The following values of Poisson's ratio, c-axis thermal expansion coefficient at 300 K, Young's modulus and entropy at 298 K were calculated for 12 crystals of space group P3m1 with PET-OMAD-S, using UPET 0.3.1.

```
crystal    Poisson's ratio  c-axis thermal expansion coefficient at 300 K (×10⁻⁶/K)  Young's modulus (GPa)  entropy at 298 K (J/(K·mol of atoms))
Al2GaAs2P           0.2720                                                     2.85                     97                                     28
ScAlInN3            0.2600                                                     6.42                    302                                     17
Ga2SbAs             0.2601                                                     1.79                     75                                     37
BaGaSnH             0.2293                                                    23.76                     64                                     34
SrGaSnH             0.2298                                                    24.89                     68                                     32
YScN2               0.3300                                                    -1.73                    142                                     19
Al2GaSb3            0.2571                                                     4.00                     70                                     35
Al2GaAs3            0.2662                                                     5.21                     93                                     30
BaGaGeH             0.2255                                                    43.21                     75                                     32
GaAlAs2             0.2766                                                     0.68                     91                                     31
Al3As2P             0.2788                                                     2.39                     96                                     26
NaLi5Sb2            0.1983                                                    27.58                     47                                     30
```

At 0.3300, the Poisson's ratio of YScN2 is the highest in the set. That of NaLi5Sb2, 0.1983, is the lowest. As a rule, though with exceptions, the crystals with a larger c-axis thermal expansion coefficient at 300 K have a lower Poisson's ratio. Al2GaAs2P and Ga2SbAs run against this tendency: Al2GaAs2P has the larger c-axis thermal expansion coefficient at 300 K (2.85 ×10⁻⁶/K against 1.79 ×10⁻⁶/K), yet its Poisson's ratio is higher (0.2720 against 0.2601).